**Volume per atom and density of crystals of space group I4_1/amd from calculation**

Using SevenNet-l3i5 in SevenNet, we calculated the volume per atom and density of 9 crystals of space group I4_1/amd, which the table below summarizes. Mean atomic masses are obtained from the formula and are not results of the calculations.

\begin{tabular}{lrrr}
\hline
crystal & mean atomic mass (u) & volume per atom (Å³) & density (g/cm³) \\
\hline
Sn & 118.71 & 28.4 & 6.950 \\
SrSi2 & 47.93 & 22.9 & 3.476 \\
Al & 26.98 & 19.3 & 2.324 \\
NbW & 138.37 & 17.1 & 13.473 \\
SrCu2O2 & 49.34 & 15.0 & 5.446 \\
Ta2N & 125.30 & 13.6 & 15.306 \\
W2N & 127.23 & 12.3 & 17.218 \\
YAlN2 & 35.98 & 12.0 & 4.963 \\
ZrSiO4 & 30.55 & 11.3 & 4.480 \\
\hline
\end{tabular}

Values of the volume per atom lie between 11.3 Å³, for ZrSiO4, and 28.4 Å³, for Sn. Ordering the crystals by volume per atom does not produce a recognizable trend in the density. Density is the ratio of mean atomic mass to volume per atom. The conversion from u per Å³ to g/cm³ is a factor of 1.6605.